I calculated the formation energy and volume per atom of 12 crystals of three elements with PBEsol, using VASP 6.6.1, and collected the results in the following table.

```
crystal           formation energy (eV/atom)  volume per atom (Å³)
In2BiSb3 (P-6m2)                      0.0604                27.635
Na4H3I (Pm-3m)                       −0.2995                22.251
CuAu2Sn3 (R-3c)                      −0.1597                21.224
AlB5Sb6 (Cm)                          0.3865                19.620
GaNiSn (I4mm)                        −0.0686                17.034
Co5CuSe8 (F-43m)                     −0.3509                16.618
AlBiO4 (P3_121)                      −1.5431                15.329
NbV2Pt (Ama2)                        −0.4022                14.645
Ni7Pd2Sn3 (P3m1)                     −0.2174                13.309
Nb4C4N (Cm)                          −0.3161                11.715
MnCoP (Pnma)                         −0.7247                10.830
Ti4VN5 (Immm)                        −1.8018                 9.132
```

When the crystals were compared, those with a higher formation energy mostly also had a larger volume per atom. GaNiSn and Na4H3I went against this. With −0.0686 eV/atom, GaNiSn had a higher formation energy than Na4H3I, which had −0.2995 eV/atom. Even so, the volume per atom of GaNiSn, 17.034 Å³, was smaller than that of Na4H3I, 22.251 Å³. The highest formation energy in the table was found for AlB5Sb6, at 0.3865 eV/atom, while the lowest formation energy was that of Ti4VN5, at −1.8018 eV/atom.